I ran PBE+D2 calculations in Quantum ESPRESSO on 8 crystals of space group P4/mmm, and the table below collects their lattice parameter a and density. I took the mean atomic mass from the formula, not from the calculations.

| crystal | a (Å) | density (g/cm³) | mean atomic mass (u) |
|---|---|---|---|
| V2CN | 2.9144 | 6.06 | 31.98 |
| ScAlN2 | 3.0525 | 4.11 | 24.99 |
| ScTiCu2 | 3.1669 | 5.74 | 54.98 |
| YAlN2 | 3.2635 | 4.90 | 35.98 |
| YScN2 | 3.3318 | 5.16 | 40.47 |
| YInN2 | 3.3946 | 6.96 | 57.94 |
| LiAsSe2 | 3.8298 | 5.13 | 59.95 |
| Mg2TeSe | 4.0568 | 4.51 | 63.80 |

Crystals with a higher mean atomic mass mostly have a larger lattice parameter a as well, though not in every case. V2CN and ScAlN2 do not fit the tendency. With 31.98 u against 24.99 u, V2CN has the higher mean atomic mass, while its lattice parameter a of 2.9144 Å is smaller than the 3.0525 Å of ScAlN2. I find the largest lattice parameter a for Mg2TeSe (4.0568 Å) and the smallest for V2CN (2.9144 Å).